**Computed values of band gaps: crystals of space group Cmc2_1**

This table contains calculated band gaps for 7 crystals of space group Cmc2_1. Method: TASK. Program: VASP. Lattice parameters and atomic positions come from an earlier relaxation with HSE06. The mean atomic mass is not a calculated result. It follows from the chemical formula.

<table>
<tr><th>crystal</th><th>band gap (eV)</th><th>mean atomic mass (u)</th></tr>
<tr><td>Sr2MgSb2</td><td>2.0</td><td>89</td></tr>
<tr><td>Ga3SbN2</td><td>1.3</td><td>60</td></tr>
<tr><td>Ga3AsN2</td><td>2.4</td><td>52</td></tr>
<tr><td>Ga3PN2</td><td>3.0</td><td>45</td></tr>
<tr><td>K2S3</td><td>2.3</td><td>35</td></tr>
<tr><td>Si2N2O</td><td>7.4</td><td>20</td></tr>
<tr><td>HC2N3</td><td>5.5</td><td>11</td></tr>
</table>

Across the table, the band gap ranges from 1.3 eV for Ga3SbN2 to 7.4 eV for Si2N2O. Crystals with a higher mean atomic mass tend to have a smaller band gap. Against the trend, Sr2MgSb2, although its mean atomic mass (89 u) is higher than that of Ga3SbN2 (60 u), has a band gap of 2.0 eV, which is larger than the 1.3 eV of Ga3SbN2. Averaged over the 3 crystals that contain gallium, the band gap is 2.2 eV. Over the others it is 4.3 eV.